We calculated the mean nearest-neighbour distance and maximum zone-centre phonon frequency without LO shift of 11 crystals that contain zinc with Stillinger-Weber. The calculations were run in LAMMPS 22 Jul 2025. The results are in the table.

\begin{tabular}{lrr}
\hline
crystal & mean nearest-neighbour distance (Å) & max. phonon at Γ, no LO shift (cm⁻¹) \\
\hline
ZnCd4Te3Se2 (Imm2) & 2.673 & 264.6 \\
Zn2CdTe3 (Cm) & 2.664 & 271.0 \\
Zn3Te2Se (Imm2) & 2.525 & 311.1 \\
Zn3TeSe2 (Imm2) & 2.494 & 324.2 \\
ZnCdSe2 (P3m1) & 2.494 & 317.9 \\
ZnSe (wurtzite) & 2.455 & 337.8 \\
ZnHg3S4 (Amm2) & 2.444 & 416.3 \\
Zn4CdSe4S (R3m) & 2.442 & 429.6 \\
Zn5TeSeS3 (Imm2) & 2.414 & 445.7 \\
Zn4TeS3 (P3m1) & 2.383 & 449.1 \\
Zn6Cd2SeS7 (Cm) & 2.374 & 455.4 \\
\hline
\end{tabular}

The maximum zone-centre phonon frequency without LO shift and the mean nearest-neighbour distance tend to move in opposite directions. A crystal with a higher maximum zone-centre phonon frequency without LO shift usually has a smaller mean nearest-neighbour distance.